None of the numbers in this table were measured. They are the mean nearest-neighbour distances of 10 crystals that contain cobalt, computed with PET-OMat-S in UPET 0.3.1. The mean atomic mass was not computed in the calculations but derived from the formula.

| crystal | structure | mean atomic mass (u) | mean nearest-neighbour distance (Å) |
|---|---|---|---|
| TaCoPtRu | P4mm | 134.01 | 2.6197 |
| Fe2Co2Ni3Pt | I4mm | 75.09 | 2.5189 |
| Fe7Co4Pd3 | P4/mmm | 67.56 | 2.5326 |
| Co5Ni2SiGe3 | P-6m2 | 59.82 | 2.3336 |
| VGaCo2 | P4/mmm | 59.63 | 2.5010 |
| CoNiW2Si8 | P2/m | 59.17 | 2.3332 |
| MnFeCo3Ni3 | P-4m2 | 57.96 | 2.4760 |
| Fe2Co2N | P4/mmm | 48.71 | 2.0205 |
| Co3Si2 | P-6m2 | 46.59 | 2.2785 |
| CoSi | zinc blende | 43.51 | 2.2010 |

- Of all the crystals in the table, TaCoPtRu has the largest mean nearest-neighbour distance, at 2.6197 Å, and Fe2Co2N has the smallest, at 2.0205 Å.
- There is a general tendency in the table for a higher mean atomic mass to go along with a larger mean nearest-neighbour distance.
- One exception is Fe2Co2Ni3Pt. Its mean atomic mass of 75.09 u is higher than the 67.56 u of Fe7Co4Pd3, but its mean nearest-neighbour distance, at 2.5189 Å, is smaller than that of Fe7Co4Pd3, at 2.5326 Å.